Worked example with crystals of space group I4/mcm: lattice parameter c, density and maximum zone-centre phonon frequency without LO shift

Below you will find 8 crystals of space group I4/mcm. Their lattice parameter c, density and maximum zone-centre phonon frequency without LO shift were calculated with EAM, and LAMMPS was the program used. The column with the mean atomic mass is worked out from the formula and is not an output of the calculations.

| crystal | mean atomic mass (u) | c (Å) | density (g/cm³) | max. phonon at Γ, no LO shift (cm⁻¹) |
|---|---|---|---|---|
| Co2Ni | 59 | 4.55 | 8.320 | 417.11 |
| Co2Cu | 60 | 4.60 | 8.303 | 391.49 |
| CuAg2 | 93 | 4.89 | 9.677 | 284.76 |
| NiMo2 | 84 | 4.90 | 9.774 | 341.58 |
| CoMo2 | 84 | 4.93 | 9.696 | 347.41 |
| Zr2Ni | 80 | 5.18 | 7.506 | 262.77 |
| Co2Ag | 75 | 5.20 | 8.641 | 295.81 |
| Ta2Ag | 157 | 5.32 | 14.151 | 255.68 |

Next, compare maximum zone-centre phonon frequency without LO shift and lattice parameter c. In this table, a higher maximum zone-centre phonon frequency without LO shift usually goes along with a smaller lattice parameter c. Exceptions do occur, such as CoMo2 compared with CuAg2. With 347.41 cm⁻¹ against 284.76 cm⁻¹, CoMo2 has the higher maximum zone-centre phonon frequency without LO shift, but its lattice parameter c (4.93 Å) is larger than that of CuAg2 (4.89 Å).